### Crystals that contain silicon: mean nearest-neighbour distance and elastic constant C12

For 13 crystals that contain silicon, the table gives the mean nearest-neighbour distance and elastic constant C12 as calculated with MACE-MPA-0 using MACE.

| crystal | mean nearest-neighbour distance (Å) | C12 (GPa) |
|---|---|---|
| MgCu2SiSe4 (P-3m1) | 2.35 | 24.3 |
| Si12SnC3 (P3m1) | 2.12 | 58.4 |
| GdScSi4 (I-4m2) | 2.52 | 65.9 |
| HgSiN2 (P3m1) | 1.88 | 67.8 |
| ZrCoSi2Ge2 (R3m) | 2.41 | 80.6 |
| ZrSi5Ge2C4 (R3) | 2.00 | 96.0 |
| ZnSiN2 (P3m1) | 1.80 | 105.1 |
| Mn3Ga2Co6Si (P-3m1) | 2.42 | 114.3 |
| FeNiSi4 (R-3m) | 2.33 | 117.7 |
| Ru4Si3Sn (R3) | 2.45 | 118.3 |
| InCuSi2O6 (R3) | 1.85 | 140.4 |
| TaNi6SiGe (P-6) | 2.41 | 170.6 |
| CoRuSi4 (I4_1/amd) | 2.35 | 1889.2 |

The highest elastic constant C12 is found for CoRuSi4 and the lowest for MgCu2SiSe4, with 1889.2 GPa and 24.3 GPa. The elastic constant C12 does not follow the mean nearest-neighbour distance in any clear way here.